**Worked example: density of states near the Fermi level and maximum atomic spin moment of crystals that contain germanium**

For this exercise, 9 crystals that contain germanium were calculated with LDA in FLEUR, and the table gives their density of states near the Fermi level and maximum atomic spin moment. These calculations start from structures that had already been relaxed with PBEsol.

```
crystal              DOS within 0.2 eV of the Fermi level (states/eV per atom)  max. spin moment of an atom (μB)
Hf3Co3SiGe2 (P-62m)                                                       0.72                              0.00
Fe6Ge2B (P-62m)                                                           0.74                              2.11
Co2Ni2SiGe (P3m1)                                                         0.75                              0.00
CrNiGe (P6_3/mmc)                                                         0.84                              1.38
CrGe (P2_13)                                                              1.22                              0.00
TiCoGe (P-62m)                                                            0.84                              0.00
CoMoGe (P-62m)                                                            1.39                              0.34
CrGe (zinc blende)                                                        0.52                              2.06
Fe3Ge (Cu3Au type)                                                        1.07                              1.98
```

A mean maximum atomic spin moment of 0.09 μB is found for the 4 crystals that contain cobalt, and one of 1.51 μB for the rest. For this set, the maximum atomic spin moment and the density of states near the Fermi level appear to be unrelated.